In this exercise we look at 6 crystals that contain ruthenium. Their Fermi velocity, mean nearest-neighbour distance, density and formation energy were calculated with AM05, using Quantum ESPRESSO, and are listed in the table.

<table>
<tr><th>crystal</th><th>structure</th><th>mean Fermi velocity (×10⁵ m/s)</th><th>mean nearest-neighbour distance (Å)</th><th>density (g/cm³)</th><th>formation energy (eV/atom)</th></tr>
<tr><td>TaNbRu2</td><td>P4/mmm</td><td>4.14</td><td>2.69</td><td>12.754</td><td>-0.25</td></tr>
<tr><td>RuSi</td><td>NiAs type</td><td>2.39</td><td>2.41</td><td>7.735</td><td>-0.44</td></tr>
<tr><td>RuSi</td><td>rock salt</td><td>3.27</td><td>2.41</td><td>7.625</td><td>0.00</td></tr>
<tr><td>NbRuN2</td><td>P-6m2</td><td>2.58</td><td>2.16</td><td>8.978</td><td>-0.12</td></tr>
<tr><td>NbRuMo2</td><td>P4/mmm</td><td>3.85</td><td>2.71</td><td>10.464</td><td>0.06</td></tr>
<tr><td>TiNbRu2</td><td>P4/mmm</td><td>3.58</td><td>2.65</td><td>9.683</td><td>-0.47</td></tr>
</table>

At the top of the range of mean nearest-neighbour distance is NbRuMo2 with 2.71 Å. At the bottom is NbRuN2 with 2.16 Å. A higher Fermi velocity mostly goes with a larger mean nearest-neighbour distance in this table. TaNbRu2 goes against this tendency. Its Fermi velocity is higher than that of NbRuMo2 (4.14 ×10⁵ m/s against 3.85 ×10⁵ m/s), yet its mean nearest-neighbour distance, 2.69 Å, is smaller than the 2.71 Å of NbRuMo2.